## A comparison of volume per atom, Young's modulus, Poisson's ratio and bulk modulus across crystals that contain yttrium

The volume per atom, Young's modulus, Poisson's ratio and bulk modulus shown below were computed for 6 crystals that contain yttrium using PBEsol in VASP 6.6.1.

| crystal | volume per atom (Å³) | Young's modulus (GPa) | Poisson's ratio | bulk modulus (GPa) |
|---|---|---|---|---|
| CsYCdN2 (P-4m2) | 23.96 | 43 | 0.34 | 43.9 |
| Y4P2Se3 (P-6m2) | 25.92 | 51 | 0.36 | 61.9 |
| YAl2GaN4 (Pm) | 12.37 | 171 | 0.33 | 163.8 |
| YGaO3 (P6_3/mmc) | 12.28 | 194 | 0.31 | 174.5 |
| YAlN2 (P4/mmm) | 11.92 | 336 | 0.20 | 186.1 |
| Y2ScAlN4 (P2/m) | 12.08 | 292 | 0.24 | 188.8 |

Of all entries, Y2ScAlN4 shows the highest bulk modulus and CsYCdN2 the lowest. On the whole, the bulk modulus is higher where the Young's modulus is higher, although the trend is not strict. Among the departures from this tendency is YAlN2. Its Young's modulus of 336 GPa exceeds the 292 GPa of Y2ScAlN4, whereas its bulk modulus (186.1 GPa) is lower than the 188.8 GPa found for Y2ScAlN4. For the 3 entries that contain aluminium, the mean bulk modulus comes to 179.6 GPa. The other entries average 93.4 GPa.